In a series of SIESTA calculations with AM05, the formation energy, net spin moment per atom, volume per atom and density were determined for 8 crystals that contain titanium, and the table summarizes the outcome.

```
crystal       structure  formation energy (eV/atom)  net moment per atom (μB)  volume per atom (Å³)  density (g/cm³)
TiAlBi2O6          Amm2                       -2.08                      0.00                11.668             8.38
HfTiWMoO8            Pm                       -2.50                      0.12                11.364             7.72
TiFeSb     half-Heusler                       -0.33                      0.31                16.982             7.35
TiRuWMoO8            Pm                       -2.01                      0.00                10.773             7.15
ZrTiWMoO8            Pm                       -2.47                      0.12                11.450             6.61
HfTiV2Se8          Cmm2                       -0.82                      0.16                21.955             6.05
HfTiV2O8           Cmm2                       -2.94                      0.17                10.562             5.98
Ti2FeRuO6            R3                       -2.11                      0.40                10.159             5.70
```

Splitting the table into the 3 crystals that contain molybdenum and the rest, we obtain mean net spin moment per atom values of 0.08 μB and 0.21 μB, respectively. As a rule, though not without exceptions, the crystals with a higher density are those with a smaller net spin moment per atom. One pair that departs from this trend is HfTiWMoO8 and TiRuWMoO8. Although the density of HfTiWMoO8 is higher (7.72 g/cm³ compared with 7.15 g/cm³), its net spin moment per atom of 0.12 μB is larger than the 0.00 μB found for TiRuWMoO8. The same kind of deviation also occurs for TiFeSb relative to ZrTiWMoO8, where a higher density (7.35 g/cm³ versus 6.61 g/cm³) is accompanied by a net spin moment per atom that is larger (0.31 μB versus 0.12 μB).